### Crystals of three elements and their calculated effective hole mass and minimum direct gap

For 11 crystals of three elements, the effective hole mass and minimum direct gap were obtained from mBJ calculations carried out in VASP 6.6.1, and the results are compiled below. The crystal structures had been relaxed beforehand with PBEsol. The values of the mean atomic mass are derived from the composition alone and are not results of the calculations.

\begin{tabular}{lrrrr}
\hline
crystal & structure & mean atomic mass (u) & hole mass (mₑ) & minimum direct gap (eV) \\
\hline
NaGaH4 & P4\_2/nmc & 16 & 1.253 & 6.111 \\
ScGaN2 & R-3m & 36 & 0.786 & 3.757 \\
MgSiS3 & R-3 & 30 & 0.806 & 2.779 \\
TaSbO5 & P2/m & 55 & 2.381 & 2.562 \\
Mg6ZnSe7 & R-3m & 55 & 0.729 & 2.481 \\
Ba2SnS3 & P-3m1 & 82 & 1.716 & 2.414 \\
Mg3HgSe4 & P-43m & 74 & 0.572 & 2.377 \\
Al5As2P3 & I-4m2 & 38 & 0.406 & 2.363 \\
ZnCd2Se3 & I-4m2 & 88 & 0.407 & 2.117 \\
Mg2HgTe3 & P3m1 & 105 & 0.272 & 1.220 \\
AlIn2Sb3 & Cm & 104 & 0.173 & 0.907 \\
\hline
\end{tabular}

- A broad positive correlation between effective hole mass and minimum direct gap is observed, with a larger effective hole mass mostly going together with a larger minimum direct gap.
- One counterexample is found in Ba2SnS3, whose effective hole mass is larger than that of ScGaN2 (1.716 mₑ against 0.786 mₑ) while its minimum direct gap is smaller (2.414 eV against 3.757 eV).
- The trend is also broken by TaSbO5 and NaGaH4, since the effective hole mass of TaSbO5 (2.381 mₑ) is larger than that of NaGaH4 (1.253 mₑ), while the minimum direct gap of TaSbO5 (2.562 eV) is smaller than that of NaGaH4 (6.111 eV).
- The effective hole masses range from 0.173 mₑ for AlIn2Sb3 to 2.381 mₑ for TaSbO5.